The following table contains the band gap and volume per atom of 15 crystals that contain calcium. These values were obtained by calculation with PBEsol, run in VASP. The column of mean atomic mass followed from the formula alone and was not part of the calculated results.

```
crystal                    band gap (eV)  mean atomic mass (u)  volume per atom (Å³)
CaSe (zinc blende)                   3.1                 59.52                  34.5
CaSe (P6_3/mmc)                      2.3                 59.52                  31.1
CaAgI (P4/nmm)                       0.0                 91.62                  29.0
Ca3Ge2 (P-6m2)                       0.0                 53.10                  28.5
CaSe (I4/mmm)                        1.9                 59.52                  25.8
CaS (rock salt)                      2.1                 36.07                  22.4
CaZrAs2 (R-3m)                       0.0                 70.29                  22.3
CaBe (CsCl type)                     0.0                 24.55                  21.1
CaBe (P4/mmm)                        0.0                 24.55                  21.1
CaGeS3 (cubic perovskite)            0.0                 41.78                  20.9
CaO (rock salt)                      3.5                 28.04                  13.6
CaF2 (fluorite)                      7.2                 26.02                  13.3
CaSiH6 (Fm-3m)                       2.2                  9.28                  13.2
CaF3 (I4/mmm)                        0.0                 24.27                  11.1
CaH2O2 (P-3m1)                       4.1                 14.82                  10.4
```

The volume per atom and the mean atomic mass generally rose together: a larger volume per atom mostly went with a higher mean atomic mass. Compared with CaZrAs2, Ca3Ge2 had a larger volume per atom, 28.5 Å³ against 22.3 Å³, and yet a lower mean atomic mass, 53.10 u against 70.29 u, contrary to the tendency.